## Calculated volume per atom and formation energy for crystals of space group I4_1/a

For 9 crystals of space group I4_1/a we calculated the volume per atom and formation energy with PBE in Quantum ESPRESSO, and the table collects the results. Unlike the other columns, the mean atomic mass is fixed by the formula alone.

```
crystal  volume per atom (Å³)  formation energy (eV/atom)  mean atomic mass (u)
ZrV2H4                   8.37                     −0.3450                  28.2
HfGeO4                  10.63                     −2.5830                  52.5
HfV2H4                   8.21                     −0.3191                  40.6
CaWO4                   13.49                     −2.6414                  48.0
SrMoO4                  15.16                     −2.5921                  41.3
HfTiO4                  10.87                     −3.2730                  48.4
Li4HN                    9.74                     −0.4005                   7.1
BiAsO4                  13.21                     −1.2315                  58.0
HfSnO4                  11.63                     −2.4414                  60.2
```

Roughly speaking, the crystals with the larger volume per atom are the ones with the lower formation energy, though there are exceptions. SrMoO4 and HfTiO4 go against the trend. SrMoO4 has the larger volume per atom of the two (15.16 Å³ versus 10.87 Å³), but its formation energy of −2.5921 eV/atom is higher than the −3.2730 eV/atom we get for HfTiO4. The volume per atom spans from 8.21 Å³ for HfV2H4 up to 15.16 Å³ for SrMoO4. Averaged over the 6 crystals that contain oxygen, the volume per atom is 12.50 Å³. Over the remaining crystals it is 8.77 Å³. As a rule, PBE gives slightly larger volumes than measured, and therefore slightly lower densities.